Calculated formation energy and mean nearest-neighbour distance of crystals that contain arsenic

We computed the formation energy and mean nearest-neighbour distance of 16 crystals that contain arsenic with PET-OMat-S+D3(BJ) in UPET. The values are listed below. The mean atomic mass is given for reference. It depends only on the formula and was not computed.

| crystal | structure | mean atomic mass (u) | formation energy (eV/atom) | mean nearest-neighbour distance (Å) |
|---|---|---|---|---|
| Al3B3As4P2 | Amm2 | 39.58 | 0.42 | 2.07 |
| CaBe2As2 | P-3m1 | 41.59 | −0.61 | 2.42 |
| SbAsS3 | C2/m | 58.57 | −0.26 | 2.39 |
| Ga3AlAs4 | Pc | 66.98 | −0.32 | 2.46 |
| Ca2AsI | P3m1 | 70.49 | −1.48 | 2.94 |
| BiSb2AsS6 | Cm | 71.98 | −0.30 | 2.49 |
| AlGaIn2As3P | Cm | 72.76 | −0.26 | 2.47 |
| CdAsP | I2_12_12_1 | 72.77 | −0.01 | 2.42 |
| In3AsP2 | Cc | 80.22 | −0.18 | 2.57 |
| AlGaIn3As5 | Cm | 81.58 | −0.23 | 2.52 |
| Sb5As3Se12 | Pm | 89.06 | −0.19 | 2.59 |
| Ga2In6SbAs7 | Amm2 | 92.16 | −0.17 | 2.57 |
| CdSnAs2 | I-42d | 95.24 | −0.06 | 2.64 |
| GaIn3Sb3As | Aem2 | 106.80 | −0.07 | 2.65 |
| Sr3BiAs | Pm-3m | 109.35 | −0.84 | 3.14 |
| Bi4SbAs3Te6Se6 | Pm | 121.09 | −0.21 | 2.88 |

The mean nearest-neighbour distance is largest for Sr3BiAs (3.14 Å) and smallest for Al3B3As4P2 (2.07 Å). In most cases, a larger mean nearest-neighbour distance goes together with a higher mean atomic mass. The trend does not hold for Ca2AsI and Ga2In6SbAs7. Although Ca2AsI has the larger mean nearest-neighbour distance of the two (2.94 Å against 2.57 Å), its mean atomic mass is lower than that of Ga2In6SbAs7 (70.49 u against 92.16 u).